Table: minimum direct gap, electron affinity and ionisation energy for films with (001) faces that contain silicon

The table below lists the minimum direct gap, electron affinity and ionisation energy of 8 films with (001) faces that contain silicon, all calculated with PBE in VASP. We relaxed the structures with PBEsol first and then ran the calculations on them.

```
crystal         crystal structure                    film  minimum direct gap (eV)  electron affinity (eV)  ionisation energy (eV)
SiO2(001)                P4_12_12                   5.2 Å                      3.3                    4.62                     7.9
ZrSiO4(001)                I4_1/a                   7.8 Å                      4.3                    3.18                     7.4
Hf3Si2O10(001)                  –  8 Å, Si at the surface                      3.5                    3.81                     7.2
SiGeN2O(001)                 P2_1                  19.2 Å                      3.1                    3.66                     6.5
TiSiO4(001)                  P2_1                   4.8 Å                      1.0                    5.33                     6.3
SiGe(001)                    C2/c        13.9 Å, H-capped                      1.0                    3.74                     4.7
Si3Ge2(001)                  C2/m        16.0 Å, H-capped                      0.8                    3.78                     4.6
Si(001)                      Cmcm         6.3 Å, H-capped                      0.8                    3.79                     4.5
```

The 5 crystals that contain oxygen have a mean minimum direct gap of 3.0 eV, the others one of 0.9 eV. There is a rough trend that the ionisation energy is higher where the minimum direct gap is larger. The trend breaks for ZrSiO4(001) and SiO2(001). ZrSiO4(001) has a minimum direct gap of 4.3 eV and SiO2(001) one of 3.3 eV, yet the ionisation energy is 7.4 eV for ZrSiO4(001) and 7.9 eV for SiO2(001), so lower for ZrSiO4(001).